## Density and maximum zone-centre phonon frequency without LO shift of crystals of space group P3m1

For 12 crystals of space group P3m1, the table gives density and maximum zone-centre phonon frequency without LO shift as calculated with PBEsol in GPAW.

```
crystal    density (g/cm³)  max. phonon at Γ, no LO shift (cm⁻¹)
Si5Ge3               3.528                                   482
MgZnSeS              3.712                                   350
Zn3BeS4              3.843                                   581
Al3Sb2As             4.094                                   354
SiGe2                4.375                                   402
Cd2PbSeS2            5.611                                   258
MgCdHgTe3            5.881                                   252
CdHgS2               6.229                                   292
Cd2HgTe2S            6.386                                   245
MnHgTeSe             6.588                                   190
CdHg2Se3             7.234                                   184
CoCuPdSn             9.091                                   288
```

The maximum zone-centre phonon frequency without LO shift and the density tend to move in opposite directions: a crystal whose maximum zone-centre phonon frequency without LO shift is higher usually has a lower density. Compare CoCuPdSn with Cd2HgTe2S: CoCuPdSn has the higher maximum zone-centre phonon frequency without LO shift, 288 cm⁻¹ against 245 cm⁻¹, and still its density (9.091 g/cm³) is higher than that of Cd2HgTe2S (6.386 g/cm³). CoCuPdSn shows the highest density here (9.091 g/cm³), Si5Ge3 the lowest (3.528 g/cm³).